The density and mean nearest-neighbour distance of 15 crystals of four elements fill the table below. None of these numbers is measured. VASP 6.6.1 computes them all with LDA.

| crystal | structure | density (g/cm³) | mean nearest-neighbour distance (Å) |
|---|---|---|---|
| Rb4CaCd3Cl12 | Im-3m | 3.5 | 2.7580 |
| Zr2Ti2CuAg | P4mm | 7.3 | 2.7382 |
| Ti2TaAl10W3 | P4mm | 7.6 | 2.7033 |
| LiGaCdPt | F-43m | 10.6 | 2.6951 |
| Th2BiIO2 | P4mm | 10.7 | 2.6792 |
| AlGa2InSb4 | Cm | 5.4 | 2.6490 |
| Fe2Ni2Pd3Ir | Pmmm | 12.3 | 2.5692 |
| Y2Ni2SiTe | R3m | 6.6 | 2.5631 |
| MnZn3Be3Co | P-4m2 | 6.8 | 2.3834 |
| HfTaCN | P3m1 | 14.1 | 2.2396 |
| BaSrPb2O6 | P4mm | 7.9 | 2.2362 |
| BaTi2PbO6 | Fm-3m | 7.4 | 2.1231 |
| CaCeCuO4 | Aem2 | 6.1 | 2.0295 |
| LuHf2NbO8 | Cmm2 | 8.5 | 2.0106 |
| AlBPN | R3m | 3.1 | 1.7549 |

Rb4CaCd3Cl12 has the largest mean nearest-neighbour distance in the table, 2.7580 Å, while AlBPN has the smallest, 1.7549 Å. We find no obvious pattern linking the mean nearest-neighbour distance to the density across the table. With a mean nearest-neighbour distance of 2.5692 Å against 2.5631 Å, Fe2Ni2Pd3Ir and Y2Ni2SiTe look alike, yet their densities differ clearly: 12.3 g/cm³ for Fe2Ni2Pd3Ir, 6.6 g/cm³ for Y2Ni2SiTe.

Some of these crystals exist only on paper, and calculations of this kind do not reveal which of them can be made.